Calculated surface energy and mean nearest-neighbour distance of films that contain antimony

This table covers 11 films that contain antimony. For each one it gives the surface energy and mean nearest-neighbour distance. We calculated these with MACE-MPA-0, using MACE.

| crystal | crystal structure | film | surface energy (J/m²) | mean nearest-neighbour distance (Å) |
|---|---|---|---|---|
| La2SbTe3(100) | P4/nmm | 11.1 Å | 0.66 | 3.1572 |
| SrIn2SbP(11-20) | P6_3mc | 8.8 Å | 0.49 | 2.7670 |
| Al3In2Sb5(11-20) | R3m | 9.0 Å | 0.44 | 2.7053 |
| GaIn4Sb3As2(11-20) | R3m | 8.9 Å | 0.39 | 2.6972 |
| KSbS2(001) | C2/c | 14.8 Å | 0.12 | 2.6394 |
| In3SbAsP(010) | Cm | 6.6 Å | 0.45 | 2.6081 |
| TiMnSbAs(11-20) | P3m1 | 3.7 Å | 0.74 | 2.5869 |
| Ca4SbPO(100) | I4mm | 6.8 Å | 0.77 | 2.5508 |
| Al2Ga3Sb3As2(010) | Cm | 6.3 Å | 0.48 | 2.5107 |
| Ga4SbAsP2(11-20) | R3m | 10.2 Å | 0.51 | 2.4090 |
| Na2LiSbO4(11-20) | P-6m2 | 7.2 Å | 0.21 | 2.0000 |

The highest surface energy belongs to Ca4SbPO(100), with 0.77 J/m². The lowest surface energy belongs to KSbS2(001), with 0.12 J/m². There is no clear trend between surface energy and mean nearest-neighbour distance in this set of crystals.